Here we look at 10 point defects in crystals that contain gallium. For each one, the table gives the outward shift of the neighbours and maximum shift of a host atom, calculated with PET-MAD-S 1.6 using UPET.

| crystal | crystal structure | defect | mean outward shift of neighbours (Å) | max. shift of a host atom (Å) |
|---|---|---|---|---|
| MgGa3 | P6_3/mmc | Mg-on-Ga antisite, cell of 24 atoms | 0.042 | 0.52 |
| Ga3In2Sb5 | C2 | In vacancy, cell of 29 atoms | -0.376 | 0.42 |
| Ga6InSb5As2 | R3m | Sb-on-As antisite (next to 1 Ga and 3 In), cell of 42 atoms | 0.133 | 0.14 |
| Ga3AlAs4 | Pm | Al-on-As antisite (site 6 of 8), cell of 32 atoms | 0.058 | 0.14 |
| Al3Ga2In2P7 | I-4m2 | In-on-Ga antisite, cell of 28 atoms | 0.134 | 0.14 |
| GaTlSeS | – | Tl-on-Ga antisite, sheet, cell of 36 atoms | 0.484 | 1.35 |
| GaB5PN5 | P3m1 | N-on-P antisite, cell of 48 atoms | -0.125 | 0.18 |
| Ga3Sb2P | P3m1 | Ga-on-Sb antisite (site 2 of 2), cell of 24 atoms | -0.181 | 0.18 |
| Mg6GaSb | Pmm2 | Mg vacancy (site 4 of 4), cell of 31 atoms | -0.077 | 0.41 |
| AlGa3InSb5 | Imm2 | Al-on-Sb antisite (site 5 of 5), cell of 30 atoms | -0.160 | 0.16 |

In this table, the outward shift of the neighbours and the maximum shift of a host atom are not related in any clear way. On average, the outward shift of the neighbours is -0.132 Å for the 5 crystals that contain antimony and 0.119 Å for the remaining ones. The outward shift of the neighbours runs from -0.376 Å for the In vacancy in Ga3In2Sb5 up to 0.484 Å for the Tl-on-Ga antisite in GaTlSeS.